The table below lists the maximum atomic spin moment and maximum gap near the Fermi level of 6 point defects in crystals that contain copper. All values were calculated with HSE06 in VASP. Keep in mind that the structures were first relaxed with r2SCAN, and only then were the values calculated with another method.

| crystal | crystal structure | defect | max. spin moment of an atom (μB) | max. gap near the Fermi level (eV) |
|---|---|---|---|---|
| AlCuSe2 | I-42d | Sn-doped, cell of 32 atoms | 0.00 | 0.67 |
| Cu2GeO4 | I4_1/amd | S-doped, cell of 28 atoms | 0.74 | 2.41 |
| Cu2ZnSnSe4 | I-4 | Cr-doped, cell of 32 atoms | 4.06 | 0.25 |
| InCuSe2 | I-42d | W-doped, cell of 40 atoms | 0.84 | 0.27 |
| Cu2O | Pn-3m | As-doped, cell of 24 atoms | 0.49 | 0.43 |
| Cu2ZnSnS4 | Pmn2_1 | Cl-doped, cell of 32 atoms | 0.25 | 0.64 |

Of all the crystals in the table, S-doped Cu2GeO4 has the largest maximum gap near the Fermi level, 2.41 eV, and Cr-doped Cu2ZnSnSe4 has the smallest, 0.25 eV. Crystals with a larger maximum gap near the Fermi level mostly have a smaller maximum atomic spin moment.

The trend is not followed by S-doped Cu2GeO4 and Cl-doped Cu2ZnSnS4. The maximum gap near the Fermi level of S-doped Cu2GeO4 is larger (2.41 eV, against 0.64 eV for Cl-doped Cu2ZnSnS4), while the maximum atomic spin moment of S-doped Cu2GeO4, at 0.74 μB, is larger than the 0.25 μB of Cl-doped Cu2ZnSnS4. Averaged over the 3 crystals that contain selenium, the maximum gap near the Fermi level is 0.40 eV. Over all the others, it is 1.16 eV.